**Calculated surface energy, mean nearest-neighbour distance and work function of films with (100) faces**

I calculated the surface energy, mean nearest-neighbour distance and work function of 8 films with (100) faces with r2SCAN, using the unnamed plane-wave code, and the values are collected below.

| crystal | crystal structure | film | surface energy (J/m²) | mean nearest-neighbour distance (Å) | work function (eV) |
|---|---|---|---|---|---|
| CaNiGe(100) | P4/nmm | 10.3 Å | 0.978 | 2.52 | 3.258 |
| La2InNi2(100) | P4/mbm | 3.8 Å | 0.994 | 2.51 | 2.345 |
| Ti2NiPtSi2(100) | Pmn2_1 | 3.7 Å | 2.354 | 2.40 | 4.428 |
| Ni3Sn(100) | Pmmn | 4.2 Å | 1.517 | 2.49 | 4.707 |
| AlCuAg(100) | Imm2 | 6.0 Å | 1.398 | 2.53 | 3.889 |
| AuPdSn8(100) | C222 | 6.6 Å | 0.423 | 2.77 | 3.999 |
| SrCu2Sb2(100) | P4/nmm | 11.3 Å | 0.629 | 2.73 | 3.953 |
| InSb(100) | I-4m2 | 11.9 Å | 0.395 | 3.04 | 4.437 |

The surface energy and the work function do not appear to be related in any clear way here. Of all entries, Ni3Sn(100) shows the largest work function, at 4.707 eV, while the smallest work function belongs to La2InNi2(100), at 2.345 eV.